For 19 crystals that contain nitrogen, we collect here the band gaps as calculated with HSE06@PBE using GPAW. The crystal structures had been relaxed beforehand with PBEsol. Note on the columns: the mean atomic mass is derived from the formula, not from the calculations. Calculations of this kind do not tell us whether all of these crystals can actually be made, and some of them exist only on paper.

```json
[
  {"crystal": "Al3InN4", "structure": "Pmmm", "mean atomic mass (u)": 31.5, "band gap (eV)": 3.9},
  {"crystal": "GaB2SbN2", "structure": "Cm", "mean atomic mass (u)": 40.2, "band gap (eV)": 0.3},
  {"crystal": "Ca3CdI2N2", "structure": "Cmm2", "mean atomic mass (u)": 64.3, "band gap (eV)": 1.6},
  {"crystal": "B6PN5", "structure": "R3", "mean atomic mass (u)": 13.8, "band gap (eV)": 4.8},
  {"crystal": "Y3GaN4", "structure": "P3m1", "mean atomic mass (u)": 49.1, "band gap (eV)": 1.7},
  {"crystal": "Al2GaInN4", "structure": "P4/mmm", "mean atomic mass (u)": 36.8, "band gap (eV)": 2.4},
  {"crystal": "Mg2NF", "structure": "I4_1/amd", "mean atomic mass (u)": 20.4, "band gap (eV)": 3.5},
  {"crystal": "YAl2GaN4", "structure": "P-42m", "mean atomic mass (u)": 33.6, "band gap (eV)": 3.1},
  {"crystal": "Al9GaIn2N12", "structure": "P31m", "mean atomic mass (u)": 29.6, "band gap (eV)": 3.3},
  {"crystal": "Y2AlBN4", "structure": "Pm", "mean atomic mass (u)": 34.0, "band gap (eV)": 1.3},
  {"crystal": "ZnGeN2", "structure": "I-42d", "mean atomic mass (u)": 41.5, "band gap (eV)": 3.0},
  {"crystal": "Sr2NCl", "structure": "R-3m", "mean atomic mass (u)": 56.2, "band gap (eV)": 3.0},
  {"crystal": "Ca3NCl3", "structure": "Pm-3m", "mean atomic mass (u)": 34.4, "band gap (eV)": 2.8},
  {"crystal": "NbNO", "structure": "I4_1md", "mean atomic mass (u)": 41.0, "band gap (eV)": 2.4},
  {"crystal": "AlB5N6", "structure": "R3", "mean atomic mass (u)": 13.8, "band gap (eV)": 6.6},
  {"crystal": "Zr2HfN4", "structure": "I-42d", "mean atomic mass (u)": 59.6, "band gap (eV)": 2.7},
  {"crystal": "BC2N", "structure": "P222_1", "mean atomic mass (u)": 12.2, "band gap (eV)": 3.4},
  {"crystal": "As3N5", "structure": "Imm2", "mean atomic mass (u)": 36.9, "band gap (eV)": 2.3},
  {"crystal": "Al3Ga3PN5", "structure": "P1", "mean atomic mass (u)": 32.6, "band gap (eV)": 2.8}
]
```

The band gap spans from 0.3 eV for GaB2SbN2 up to 6.6 eV for AlB5N6. The band gap and the mean atomic mass tend to run counter to each other, with a larger band gap generally accompanied by a lower mean atomic mass.

Sr2NCl does not fit this tendency: its band gap is larger than that of Y2AlBN4 (3.0 eV against 1.3 eV), yet its mean atomic mass is higher (56.2 u against 34.0 u). The tendency fails for Zr2HfN4 and GaB2SbN2 too. Here Zr2HfN4 is the one with the larger band gap, 2.7 eV as opposed to 0.3 eV, while its mean atomic mass is higher than that of GaB2SbN2 (59.6 u and 40.2 u).